Data: defect formation energy, outward shift of the neighbours and maximum shift of a host atom of sodium vacancies

The table lists defect formation energy, outward shift of the neighbours and maximum shift of a host atom for 13 sodium vacancies, calculated with MACE-MPA-0 in MACE.

<table>
<tr><th>crystal</th><th>crystal structure</th><th>defect</th><th>defect formation energy (eV)</th><th>mean outward shift of neighbours (Å)</th><th>max. shift of a host atom (Å)</th></tr>
<tr><td>NaIn2</td><td>P6/mmm</td><td>Na vacancy, cell of 35 atoms</td><td>0.740</td><td>-0.06</td><td>0.152</td></tr>
<tr><td>NaCuAs</td><td>P6_3/mmc</td><td>Na vacancy, cell of 23 atoms</td><td>1.986</td><td>0.00</td><td>0.037</td></tr>
<tr><td>Na2LiRh3O6</td><td>C2/m</td><td>Na vacancy, cell of 35 atoms</td><td>1.834</td><td>0.02</td><td>0.443</td></tr>
<tr><td>NaSnP</td><td>P6_3mc</td><td>Na vacancy, cell of 23 atoms</td><td>1.144</td><td>0.03</td><td>0.030</td></tr>
<tr><td>Na2IrO3</td><td>C2/m</td><td>Na vacancy (site 3 of 3), cell of 35 atoms</td><td>1.899</td><td>0.05</td><td>0.101</td></tr>
<tr><td>Na2Te</td><td>antifluorite</td><td>Na vacancy, cell of 23 atoms</td><td>0.193</td><td>0.08</td><td>0.173</td></tr>
<tr><td>NaAlI4</td><td>Pnma</td><td>Na vacancy, cell of 23 atoms</td><td>2.721</td><td>0.08</td><td>0.381</td></tr>
<tr><td>NaS</td><td>P6_3/mmc</td><td>Na vacancy (site 1 of 2), +1% biaxial strain in the (0001) plane, cell of 31 atoms</td><td>2.008</td><td>0.08</td><td>0.105</td></tr>
<tr><td>Na3InO2</td><td>Pmmm</td><td>Na vacancy (12-fold site), cell of 23 atoms</td><td>1.593</td><td>0.10</td><td>0.214</td></tr>
<tr><td>Na2CaOF2</td><td>P4/mmm</td><td>Na vacancy, cell of 23 atoms</td><td>2.227</td><td>0.13</td><td>0.167</td></tr>
<tr><td>NaCl</td><td>rock salt</td><td>Na vacancy, cell of 31 atoms</td><td>3.737</td><td>0.15</td><td>0.155</td></tr>
<tr><td>Na2SiO3</td><td>Cmc2_1</td><td>Na vacancy, cell of 35 atoms</td><td>3.076</td><td>0.16</td><td>0.228</td></tr>
<tr><td>Na6LiAgS4</td><td>C2/m</td><td>Na vacancy (4-fold site), cell of 23 atoms</td><td>2.256</td><td>0.20</td><td>0.493</td></tr>
</table>

The table shows a tendency toward a higher defect formation energy in crystals with a larger outward shift of the neighbours. One exception: the Na vacancy in Na2Te, with outward shift of the neighbours 0.08 Å, has a defect formation energy of 0.193 eV, while the Na vacancy in NaCuAs, with outward shift of the neighbours 0.00 Å, has 1.986 eV. So the Na vacancy in Na2Te has the larger outward shift of the neighbours but its defect formation energy is lower. Defect formation energy: maximum 3.737 eV (the Na vacancy in NaCl), minimum 0.193 eV (the Na vacancy in Na2Te). Neutral defects only. The reference for exchanged atoms is the pure elements.